**Table: density, lattice parameter c and band gap for crystals with the wurtzite structure**

Here we collect 9 crystals with the wurtzite structure and their density, lattice parameter c and band gap. Every value was calculated with r2SCAN, using VASP 6.6.1.

| crystal | density (g/cm³) | c (Å) | band gap (eV) |
|---|---|---|---|
| SiC | 3.22 | 5.047 | 2.66 |
| GaSb | 5.52 | 7.130 | 0.39 |
| ZrC | 5.55 | 4.726 | 0.00 |
| PdS | 6.03 | 6.882 | 0.00 |
| PdSe | 7.01 | 7.257 | 0.00 |
| PdTe | 7.39 | 7.715 | 0.00 |
| PdO | 8.26 | 6.578 | 0.00 |
| PtGe | 12.29 | 8.284 | 0.00 |
| TaN | 12.45 | 6.097 | 0.00 |

On the whole, the density and the band gap move in opposite directions: a higher density tends to come with a smaller band gap. Of all crystals in the table, TaN has the highest density (12.45 g/cm³) and SiC the lowest density (3.22 g/cm³).